Below you'll find outward shift of the neighbours and density of states near the Fermi level of 11 point defects in crystals that contain hafnium, as calculated with r2SCAN in the unnamed code.

| crystal | crystal structure | defect | mean outward shift of neighbours (Å) | DOS within 0.4 eV of the Fermi level (states/eV per atom) |
|---|---|---|---|---|
| ZrHfN | Pmn2_1 | Zr vacancy, cell of 23 atoms | 0.055 | 0.51 |
| HfPd3 | P6_3/mmc | Pd-on-Hf antisite (site 2 of 2), cell of 32 atoms | 0.001 | 0.27 |
| ScHf6N8 | Fm-3m | N vacancy (5-fold site), cell of 59 atoms | 0.098 | 0.17 |
| Zr2Hf3N5 | R-3m | Hf vacancy (site 1 of 2), cell of 39 atoms | 0.120 | 0.27 |
| YZrHf2 | Pmm2 | Hf-on-Zr antisite, cell of 32 atoms | -0.010 | 0.88 |
| HfTi2WO8 | Pmm2 | O vacancy (next to 1 Hf and 2 Ti), cell of 23 atoms | 0.029 | 0.17 |
| HfReSi | P-62m | Hf-on-Re antisite, cell of 27 atoms | 0.065 | 0.34 |
| ZrHf2MoPb2 | Immm | Zr-on-Pb antisite, cell of 36 atoms | 0.006 | 0.65 |
| ZrHfNbN3 | Imm2 | Nb vacancy, cell of 29 atoms | 0.086 | 0.27 |
| Hf2CN | P-3m1 | N vacancy, cell of 35 atoms | 0.056 | 0.28 |
| HfTa2Si6 | C222 | Hf vacancy, cell of 35 atoms | -0.099 | 0.26 |

Mean density of states near the Fermi level: 0.52 states/eV per atom for the 5 crystals that contain zirconium, 0.25 states/eV per atom for all the others. In this table, outward shift of the neighbours and density of states near the Fermi level don't appear to be related in any clear way.